### Crystals of three elements: minimum direct gaps

This log entry collects the minimum direct gaps of 9 crystals of three elements, calculated at the WC level in PySCF. Before these calculations, all crystal structures had been relaxed with PBEsol. Mean atomic mass comes from the chemical formula, not from the calculations.

```
crystal,structure,minimum direct gap (eV),mean atomic mass (u)
ScAl3N4,P-43m,3.63,22.74
NaHO,P2_1/m,3.03,13.33
BaTiO3,P4mm,2.19,46.64
NbBiO4,Cmmm,1.33,60.98
ScNiBi,half-Heusler,1.09,104.21
ZrPdSn,half-Heusler,0.99,105.45
Zn2CdSe3,P3m1,0.67,80.01
Pb2TeS,R-3m,0.40,143.51
Al2SbP,R3m,0.32,51.67
```

Looking down the minimum direct gap column, the values run from 0.32 eV for Al2SbP to 3.63 eV for ScAl3N4. On the whole, mean atomic mass and minimum direct gap move in opposite directions. Where the mean atomic mass is higher, the minimum direct gap is mostly smaller. Compared with Al2SbP, ScNiBi has a higher mean atomic mass, 104.21 u against 51.67 u, and nevertheless a larger minimum direct gap, 1.09 eV against 0.32 eV. Averaged over the 3 crystals that contain oxygen, the minimum direct gap is 2.18 eV. The remaining crystals average 1.18 eV.